The following table contains calculated elastic constant C33, longitudinal speed of sound, shear modulus and bulk modulus for 9 crystals that contain iron. The calculations used PET-OMat-S as implemented in UPET.

| crystal | structure | C33 (GPa) | longitudinal speed of sound (km/s) | shear modulus (GPa) | bulk modulus (GPa) |
|---|---|---|---|---|---|
| FeNiAu2 | P4/mmm | 159.3 | 3.700 | 35.5 | 148.33 |
| Fe6CuPt | P4/mmm | 147.4 | 4.417 | 43.8 | 136.84 |
| FeNiTe2 | P-3m1 | 180.9 | 4.521 | 44.1 | 117.67 |
| MnFeSe2 | P-3m1 | 187.5 | 4.902 | 44.6 | 106.19 |
| Fe2CoPd | I4/mmm | 218.5 | 4.778 | 48.7 | 141.98 |
| Fe2Co3Ge | P-3m1 | 316.6 | 5.545 | 71.6 | 167.92 |
| FeCoPd2 | P4/mmm | 220.1 | 5.052 | 77.5 | 152.85 |
| Fe3Pd2Pt | P4/mmm | 252.8 | 4.763 | 79.7 | 154.40 |
| FeCo2Ni | P-6m2 | 239.1 | 5.354 | 80.1 | 149.77 |

Of the crystals listed, Fe2Co3Ge has the highest longitudinal speed of sound (5.545 km/s) and FeNiAu2 the lowest (3.700 km/s). Crystals with a higher longitudinal speed of sound generally have a higher elastic constant C33 as well. MnFeSe2 and Fe3Pd2Pt are one exception. MnFeSe2 has the higher longitudinal speed of sound of the two, 4.902 km/s compared with 4.763 km/s, while its elastic constant C33, 187.5 GPa, is lower than that of Fe3Pd2Pt, 252.8 GPa. Averaged over the 4 crystals that contain cobalt, the longitudinal speed of sound is 5.182 km/s. Over the other crystals it is 4.461 km/s.